For 18 crystals of two elements, mean nearest-neighbour distance, Young's modulus, density and elastic constant C11 were calculated with MACE-MPA-0 using MACE 0.3.16 and are tabulated below.

| crystal | mean nearest-neighbour distance (Å) | Young's modulus (GPa) | density (g/cm³) | C11 (GPa) |
|---|---|---|---|---|
| SiO2 (P4_12_12) | 1.62 | 68.2 | 2.144 | 55.4 |
| InTe (rock salt) | 3.15 | 39.5 | 6.452 | 66.5 |
| NaSb (P4/mmm) | 3.29 | 42.1 | 4.536 | 67.1 |
| MgSc (CsCl type) | 3.11 | 75.2 | 2.478 | 68.6 |
| Sc4O (Pm-3m) | 2.47 | 112.3 | 3.416 | 104.5 |
| LaGe3 (Cu3Au type) | 3.15 | 88.3 | 6.718 | 104.7 |
| Zn2Pt (antifluorite) | 2.58 | 38.5 | 10.207 | 115.4 |
| LaAs (rock salt) | 3.10 | 104.4 | 5.950 | 145.5 |
| NiTe (NiAs type) | 2.68 | 94.1 | 8.254 | 145.7 |
| VAl3 (I4/mmm) | 2.60 | 197.4 | 3.848 | 177.7 |
| Fe3Ge (Cu3Au type) | 2.58 | 167.7 | 8.171 | 205.8 |
| AlRu (P2_13) | 2.48 | 127.4 | 7.628 | 234.1 |
| Ni3Pd (Cu3Au type) | 2.58 | 230.5 | 9.671 | 266.4 |
| Ti5Ir3 (P4/mmm) | 2.69 | 194.3 | 11.201 | 291.5 |
| PaPt3 (P6_3/mmc) | 2.87 | 167.8 | 18.637 | 326.2 |
| IrO2 (Pa-3) | 2.03 | 312.6 | 12.193 | 406.1 |
| NiW (P4/mmm) | 2.65 | 248.2 | 15.021 | 462.6 |
| CuIr2 (I4/mmm) | 2.67 | 302.8 | 17.983 | 510.4 |

Of all entries, CuIr2 has the highest elastic constant C11 and SiO2 the lowest elastic constant C11, at 510.4 GPa and 55.4 GPa. Young's modulus and elastic constant C11 tend to rise together.

Compared with Zn2Pt, SiO2 has the higher Young's modulus (68.2 GPa against 38.5 GPa), yet its elastic constant C11 of 55.4 GPa is lower than the 115.4 GPa of Zn2Pt. The 3 crystals that contain iridium have a mean elastic constant C11 of 402.7 GPa, the others one of 169.7 GPa.